# Comparing band gap and birefringence in crystals that contain sulfur

Using VASP with LDA, the band gap and birefringence were calculated for 6 crystals that contain sulfur. The table below shows what came out. Before these calculations, the crystal structures had been relaxed with r2SCAN. Unlike the other columns, the mean atomic mass needs no calculation of this kind. We can work it out from the formula alone.

```
crystal	structure	band gap (eV)	birefringence, extraordinary less ordinary index	mean atomic mass (u)
CdS	zinc blende	0.84	0.0000	72
SnS2	Fd-3m	1.06	0.0000	61
AlAgS2	P6_3/mmc	1.55	0.2750	50
ZnS	P6_3mc	1.95	0.0111	49
CaMgAlAgS4	I-4	2.01	-0.1040	41
MgS	NiAs type	3.22	0.0078	28
```

The band gap spans a range from 0.84 eV for CdS up to 3.22 eV for MgS. These are the smallest and largest values in the table. The band gap and the mean atomic mass put these crystals in opposite orders. The crystal at the top of one ranking is at the bottom of the other, and so on for every crystal.